## Density, lattice parameter c, minimum direct gap and formation energy of crystals of space group R-3c: calculated values

For 9 crystals of space group R-3c, the density, lattice parameter c, minimum direct gap and formation energy were computed with r2SCAN+rVV10 in the unnamed plane-wave code, and the results appear in the table.

```
crystal,density (g/cm³),c (Å),minimum direct gap (eV),formation energy (eV/atom)
In2O3,7.3,14.488,1.8,-1.8940
MgCO3,3.1,14.850,6.4,-2.2743
InBO3,5.5,15.419,4.1,-2.3393
GaBO3,5.0,14.135,5.1,-2.4044
AlBO3,3.6,13.703,6.9,-3.0152
ScBO3,3.5,15.223,4.8,-3.3298
Al2O3,4.0,12.975,7.1,-3.3749
La2O3,6.2,15.455,4.4,-3.6772
Sc2O3,3.9,14.173,4.9,-3.8936
```

At one end of the range was La2O3, with a lattice parameter c of 15.455 Å. At the other was Al2O3, with 12.975 Å. Where the minimum direct gap was larger, the lattice parameter c was usually smaller. A counterexample came from MgCO3 and Sc2O3: with 6.4 eV the minimum direct gap of MgCO3 was larger than the 4.9 eV of Sc2O3, but its lattice parameter c of 14.850 Å was larger than 14.173 Å. Along the series AlBO3 13.703 Å, GaBO3 14.135 Å, InBO3 15.419 Å, in which one element moved down a group of the periodic table, the lattice parameter c rose at every step.